### Crystals of two elements: calculated volume per atom and density of states near the Fermi level

We report the volume per atom and density of states near the Fermi level of 10 crystals of two elements, calculated at the PBE level with VASP.

| crystal | volume per atom (Å³) | DOS within 0.2 eV of the Fermi level (states/eV per atom) |
|---|---|---|
| Tl2Ru (I4_1/amd) | 25.327 | 0.667 |
| In2Au (P4/nmm) | 24.184 | 0.392 |
| CdAg2 (cubic Laves) | 20.236 | 0.321 |
| CdAg (WC type) | 19.596 | 0.318 |
| LiIn (CsCl type) | 19.589 | 0.313 |
| HfP (NiAs type) | 18.445 | 0.534 |
| WAs (wurtzite) | 17.415 | 0.984 |
| Au3Pd (C2/m) | 17.236 | 0.351 |
| ZrC2 (I4_1/amd) | 16.934 | 0.606 |
| TaSi2 (Cmcm) | 15.167 | 0.422 |

In this set, the density of states near the Fermi level spans 0.313 states/eV per atom (LiIn) to 0.984 states/eV per atom (WAs). Here the volume per atom and the density of states near the Fermi level appear largely unrelated. WAs and Au3Pd are close in volume per atom (17.415 Å³, 17.236 Å³) yet far apart in density of states near the Fermi level (0.984 states/eV per atom, 0.351 states/eV per atom).